Computed values: electron affinity and minimum direct gap of films with (110) faces

The table below lists the electron affinity and minimum direct gap of 15 films with (110) faces, all calculated with HSE06 in VASP. These calculations start from structures that had already been relaxed with PBE.

| crystal | crystal structure | film | electron affinity (eV) | minimum direct gap (eV) |
|---|---|---|---|---|
| BP(110) | zinc blende | 8.0 Å | 4.77 | 2.03 |
| InN(110) | zinc blende | 7.1 Å | 4.60 | 1.34 |
| InAs(110) | zinc blende | 17.5 Å | 4.31 | 0.89 |
| AgCl(110) | rock salt | 11.9 Å | 4.18 | 2.57 |
| AlP(110) | – | 8 Å, P at the surface | 4.11 | 2.57 |
| BeS(110) | zinc blende | 5.2 Å | 3.99 | 3.58 |
| SiS2(110) | I-42d | 13.4 Å | 3.99 | 3.56 |
| ScAuSn(110) | half-Heusler | 9.2 Å | 3.87 | 0.18 |
| SiGeSn2(110) | Imm2 | 12.4 Å, H-capped | 3.83 | 1.14 |
| MgTe(110) | zinc blende | 6.9 Å | 3.17 | 3.12 |
| HfC(110) | zinc blende | 14.3 Å | 2.74 | 1.08 |
| YScInN3(110) | – | 10 Å, Y at the surface | 2.69 | 1.61 |
| YScN2(110) | P4/mmm | 9.5 Å | 2.58 | 1.14 |
| BaS(110) | rock salt | 6.8 Å | 2.01 | 2.00 |
| CsH(110) | CsCl type | 10.9 Å | 0.80 | 3.45 |

A first guess might be that electron affinity and minimum direct gap go together, but in this table they show no clear relation. The largest electron affinity belongs to BP(110), at 4.77 eV. At the other end sits CsH(110), whose electron affinity of 0.80 eV is the smallest in the table.